## Results for crystals that contain gallium (density, formation energy and volume per atom)

What follows are calculated density, formation energy and volume per atom for 9 crystals that contain gallium. I did the calculations in VASP at the PBEsol level.

```
crystal,structure,density (g/cm³),formation energy (eV/atom),volume per atom (Å³)
Al2Ga2Sb3N,P-4m2,5.018,0.1095,23.7
GaIn6Sb7,R3m,5.655,-0.0726,33.8
Ga3In3Sb2As4,Pm,5.529,-0.1550,27.5
GaAuSe2,P3m1,7.016,-0.1838,25.1
ScNbGa4,F222,6.817,-0.2707,16.9
Al2GaSbN4,P-42m,5.009,-0.4848,12.5
Ca3GaN3,P4/mmm,3.474,-0.8087,15.8
GaAsO4,P3_121,4.169,-1.5435,13.8
Sc5GaN6,C2/m,4.790,-1.7411,10.9
```

Of all the crystals here, GaIn6Sb7 has the largest volume per atom, 33.8 Å³, and Sc5GaN6 the smallest volume per atom, 10.9 Å³. I see a general trend: a higher formation energy usually comes with a larger volume per atom.

One case that goes against this is Al2Ga2Sb3N and Ga3In3Sb2As4: Al2Ga2Sb3N has the higher formation energy of the two (0.1095 eV/atom against -0.1550 eV/atom), yet its volume per atom of 23.7 Å³ is smaller than the 27.5 Å³ of Ga3In3Sb2As4. The 4 crystals that contain antimony have a mean volume per atom of 24.4 Å³. For the others it is 16.5 Å³.